## Data set of crystals that contain phosphorus with effective hole mass and minimum direct gap

With PBE in CP2K, the effective hole mass and minimum direct gap were calculated for 6 crystals that contain phosphorus. The table collects the results. All structures were first relaxed with rev-vdW-DF2, and these relaxed structures were used here. Of the listed quantities, only the mean atomic mass is not a calculated result, since the formula fixes it.

```
crystal,structure,hole mass (mₑ),minimum direct gap (eV),mean atomic mass (u)
Ga2PCl,P-6m2,1.01,0.85,51
In2PCl,P-6m2,1.29,0.64,74
PtSnP2Se6,C2,1.89,0.73,85
Ga2PBr,P-6m2,0.87,0.92,63
Al2PCl,P-6m2,0.80,1.12,30
GaBP2,P-6m2,0.66,0.96,36
```

Across the table, a larger effective hole mass is mostly found in crystals whose mean atomic mass is higher. Not every pair follows this. Ga2PBr has a higher mean atomic mass than Ga2PCl, 63 u against 51 u, yet its effective hole mass is smaller: 0.87 mₑ against 1.01 mₑ.